Below are density, mean nearest-neighbour distance and lattice parameter c of 11 crystals of space group P-31m, calculated with PBE using the unnamed code. The column of mean atomic mass is taken from the formulas alone.

| crystal | mean atomic mass (u) | density (g/cm³) | mean nearest-neighbour distance (Å) | c (Å) |
|---|---|---|---|---|
| Li2ZrF6 | 24.3 | 3.49 | 2.04 | 4.701 |
| Ta2C | 124.6 | 14.85 | 2.19 | 4.932 |
| Ta2N | 125.3 | 15.45 | 2.16 | 4.957 |
| CaSb2O6 | 42.2 | 5.04 | 2.07 | 5.110 |
| SrSb2O6 | 47.5 | 5.23 | 2.08 | 5.457 |
| PbSb2O6 | 60.7 | 6.60 | 2.09 | 5.476 |
| HfMo5N6 | 61.9 | 9.90 | 2.19 | 5.724 |
| TiW5N6 | 87.6 | 14.40 | 2.18 | 5.742 |
| ZrW5N6 | 91.2 | 14.42 | 2.20 | 5.822 |
| BaSb2O6 | 53.0 | 5.39 | 2.10 | 5.841 |
| HfNb5N6 | 60.6 | 9.04 | 2.25 | 5.853 |

Crystals with a higher mean atomic mass mostly have a higher density as well. The trend does not hold for PbSb2O6 and HfNb5N6. Although the mean atomic mass of PbSb2O6 is higher (60.7 u versus 60.6 u), its density is lower (6.60 g/cm³ versus 9.04 g/cm³).

The lower density of PbSb2O6 comes entirely from the space its atoms occupy. Its volume per atom is 15.284 Å³, compared with 11.132 Å³ for HfNb5N6, and this more than offsets its heavier atoms. The mean density is 5.56 g/cm³ among the 4 crystals that contain oxygen and 11.65 g/cm³ among the others. Along the series CaSb2O6 5.04 g/cm³, SrSb2O6 5.23 g/cm³, BaSb2O6 5.39 g/cm³, where one element moves down its group, the density rises at each step.